Calculations with PET-OMat-S in UPET 0.3.1 provide the distance to the site's neighbours and change in volume per atom of 14 point defects in crystals that contain lithium, which are given in the table below.

| crystal | crystal structure | defect | mean distance to neighbours (Å) | change in volume (%) |
|---|---|---|---|---|
| NaLiSc2Te4 | P4/mmm | 6.25% Br | 3.0420 | −0.299 |
| LiRh2As | Heusler | Pt-doped, cell of 32 atoms | 2.6057 | 0.865 |
| Li4SeS | R-3m | 25% As | 2.5865 | 3.005 |
| SrLi4Se2I2 | P4/mmm | Te-doped, cell of 36 atoms | 3.2696 | 0.230 |
| LiInO2 | I4_1/amd | 10% Ni, +1.2% biaxial strain in the (001) plane | 2.2086 | 0.616 |
| LiAsO3 | R-3 | 25% Sn | 2.0625 | 6.386 |
| Li2TaNbO6 | R-3 | Sn-doped, cell of 40 atoms | 2.0716 | 0.620 |
| Na4LiF5 | R-3m | K-doped, cell of 30 atoms | 2.5103 | 4.022 |
| LiAgO | P-42m | Pb-doped, cell of 24 atoms | 2.3186 | 3.941 |
| Ba2LiInO4 | P4/mmm | 12.5% La | 2.6518 | −1.176 |
| Li2PdO2 | Immm | 10% N | 2.0507 | 0.745 |
| CaLi4N2 | I4_1/amd | 12.5% Mg | 1.9553 | 4.956 |
| KLiSe | P4/nmm | Ag-doped, cell of 48 atoms | 2.7602 | 0.605 |
| Li6BrClO2 | P4/mmm | Mg-doped, cell of 30 atoms | 1.9691 | 2.876 |

Of the crystals listed, Te-doped SrLi4Se2I2 has the largest distance to the site's neighbours, 3.2696 Å, and CaLi4N2 with 12.5% Mg the smallest, 1.9553 Å. On the whole, the crystals with the larger change in volume per atom are those with the smaller distance to the site's neighbours.

Not every pair follows this pattern. For K-doped Na4LiF5 the change in volume per atom is 4.022 % and for Li2PdO2 with 10% N it is 0.745 %, so K-doped Na4LiF5 has the larger change in volume per atom, yet the distance to the site's neighbours of K-doped Na4LiF5, 2.5103 Å, is larger than the 2.0507 Å of Li2PdO2 with 10% N. Likewise, Li4SeS with 25% As has a larger change in volume per atom than Sn-doped Li2TaNbO6, 3.005 % as opposed to 0.620 %, but its distance to the site's neighbours of 2.5865 Å is larger than that of Sn-doped Li2TaNbO6, which is 2.0716 Å.